**Computed change in volume per atom and density of states near the Fermi level for point defects in crystals that contain sulfur**

The table reports change in volume per atom and density of states near the Fermi level for 9 point defects in crystals that contain sulfur. These values were not measured but calculated, with PBE+D3(BJ) in VASP.

```
crystal     crystal structure                      defect  change in volume (%)  DOS within 0.4 eV of the Fermi level (states/eV per atom)
TaMo3S8                  Imm2                    12.5% Sb                 3.345                                                       0.43
Hf2Te2SeS                P3m1  La-doped, cell of 36 atoms                 3.207                                                       0.23
Pt5Te2Se7S                 Cm                    14.3% Cl                 1.251                                                       0.35
Pt3Se5S                  P3m1  Cl-doped, cell of 36 atoms                 1.128                                                       0.29
VW2MoS8                  P3m1                    3.12% Sb                 1.114                                                       0.25
TaWS4                   P-6m2  As-doped, cell of 24 atoms                 0.403                                                       0.36
TaWSe2S2                P-6m2  Br-doped, cell of 24 atoms                 0.295                                                       0.44
NbSeS                   P-6m2  Mo-doped, cell of 24 atoms                −1.069                                                       0.65
TaSeS                    P3m1                      25% As                −1.253                                                       0.73
```

Crystals with a higher density of states near the Fermi level tend to have a smaller change in volume per atom. An exception to this tendency is provided by TaMo3S8 with 12.5% Sb and VW2MoS8 with 3.12% Sb: TaMo3S8 with 12.5% Sb has the higher density of states near the Fermi level of the two (0.43 states/eV per atom against 0.25 states/eV per atom), yet its change in volume per atom (3.345 %) is larger than that of VW2MoS8 with 3.12% Sb (1.114 %).